Table of crystals of space group P4mm that contain selenium with their computed mean nearest-neighbour distance, lattice parameter c, elastic constant C33 and elastic constant C12

Let's start with the table. It holds the mean nearest-neighbour distance, lattice parameter c, elastic constant C33 and elastic constant C12 of 6 crystals of space group P4mm that contain selenium, all computed with PET-OMat-S in UPET 0.3.1.

```
crystal     mean nearest-neighbour distance (Å)  c (Å)  C33 (GPa)  C12 (GPa)
KNaLi2Se2                                 2.813   7.19      23.01        7.7
NaLiCu2Se2                                2.636   6.86      25.59       12.4
NaLiAg2Se2                                2.802   7.09      57.47       16.2
Cu3TeSe                                   2.513   5.73     101.48       47.7
Cu3Se2                                    2.454   5.77     110.99       47.0
ZrHfAs3Se                                 2.797   8.05     209.21       98.0
```

- Roughly speaking, the crystals that have the higher elastic constant C12 are also the ones with the higher elastic constant C33, though there are exceptions.
- One pair that breaks the pattern is Cu3TeSe and Cu3Se2. The elastic constant C12 of Cu3TeSe is 47.7 GPa and that of Cu3Se2 is 47.0 GPa, yet the elastic constant C33 of Cu3TeSe, 101.48 GPa, is lower than the 110.99 GPa of Cu3Se2.
- If we split the table, the 3 crystals that contain sodium average 12.1 GPa in elastic constant C12, and the others average 64.2 GPa.
- Of all the crystals here, ZrHfAs3Se has the highest elastic constant C12, at 98.0 GPa, and KNaLi2Se2 has the lowest, at 7.7 GPa.